# Calculated defect formation energy, maximum shift of a host atom and outward shift of the neighbours of gallium vacancies in crystals that contain antimony

The table below lists the defect formation energy, maximum shift of a host atom and outward shift of the neighbours of 10 gallium vacancies in crystals that contain antimony, and every value in it was calculated with PET-MAD-S 1.6 in UPET.

```
crystal       crystal structure                                                               defect  defect formation energy (eV)  max. shift of a host atom (Å)  mean outward shift of neighbours (Å)
Al4Ga4Sb5As3                 Cm                           Ga vacancy (site 2 of 4), cell of 31 atoms                           2.7                          0.544                                -0.217
Ga3SbAsP                   P3m1                 Ga vacancy (next to 1 As and 3 Sb), cell of 23 atoms                           2.0                          0.311                                -0.284
AlGa3InSb5                 Imm2                           Ga vacancy (site 1 of 3), cell of 29 atoms                           2.5                          0.346                                -0.303
AlGaIn2Sb4                  R3m                                         Ga vacancy, cell of 31 atoms                           2.4                          0.569                                -0.269
AlGa2InSb4                  R3m                           Ga vacancy (site 2 of 2), cell of 31 atoms                           2.4                          0.364                                -0.256
GaSb                      I-4m2  Ga vacancy, +3% biaxial strain in the (001) plane, cell of 31 atoms                           2.4                          0.262                                -0.252
GaAlSb2                    P3m1                                         Ga vacancy, cell of 35 atoms                           2.6                          0.262                                -0.253
GaInSb2                     R3m                                         Ga vacancy, cell of 27 atoms                           2.4                          0.528                                -0.258
Ga2InB2Sb5                  R3m                           Ga vacancy (site 2 of 2), cell of 29 atoms                           1.8                          0.384                                -0.320
AlGa2Sb3                   P3m1                           Ga vacancy (site 1 of 2), cell of 23 atoms                           2.5                          0.276                                -0.236
```

If we sort the table by defect formation energy, the Ga vacancy in Al4Ga4Sb5As3 comes out on top with 2.7 eV, and the Ga vacancy in Ga2InB2Sb5 sits at the bottom with 1.8 eV. As a rule of thumb for this table, a higher defect formation energy mostly comes with a larger outward shift of the neighbours, even if not every pair of crystals follows it. The comparison of the Ga vacancy in AlGa3InSb5 with the Ga vacancy in AlGa2InSb4 goes against the trend. Although the Ga vacancy in AlGa3InSb5 has the higher defect formation energy of the two, 2.5 eV rather than 2.4 eV, its outward shift of the neighbours is smaller: -0.303 Å against -0.256 Å. Averaged over the 6 crystals that contain aluminium, the defect formation energy is 2.5 eV. For all the other crystals, the average is 2.1 eV.

In this example the defects carry no charge, and their energies are for atoms exchanged with the pure elements.